Table of volume per atom and Debye temperature for crystals that contain silver

For 10 crystals that contain silver I ran PBEsol calculations in VASP. The table shows the resulting volume per atom and Debye temperature.

| crystal | structure | volume per atom (Å³) | elastic Debye temperature (K) |
|---|---|---|---|
| TaAg3Te2Se2 | Cmm2 | 29.798 | 146 |
| ZnAg | WC type | 15.391 | 263 |
| BaAgBi | P6_3/mmc | 31.923 | 185 |
| KAgCl2 | P4/mmm | 24.502 | 202 |
| Ag2Te | Cmce | 22.672 | 139 |
| GdAg | CsCl type | 23.544 | 194 |
| AgIO4 | I4_1/a | 13.546 | 203 |
| Ag2AsPN4 | I-4 | 11.758 | 443 |
| KAgF4 | I4/mcm | 16.585 | 219 |
| CsRbAg4I6 | Amm2 | 37.873 | 104 |

Crystals with a larger volume per atom mostly have a lower Debye temperature, though not in every case. One case that doesn't fit is BaAgBi compared with Ag2Te. The volume per atom of BaAgBi is 31.923 Å³ and that of Ag2Te is 22.672 Å³, but the Debye temperature of BaAgBi (185 K) is higher than the 139 K of Ag2Te. Ag2AsPN4 has the highest Debye temperature in the table at 443 K, and CsRbAg4I6 has the lowest Debye temperature at 104 K.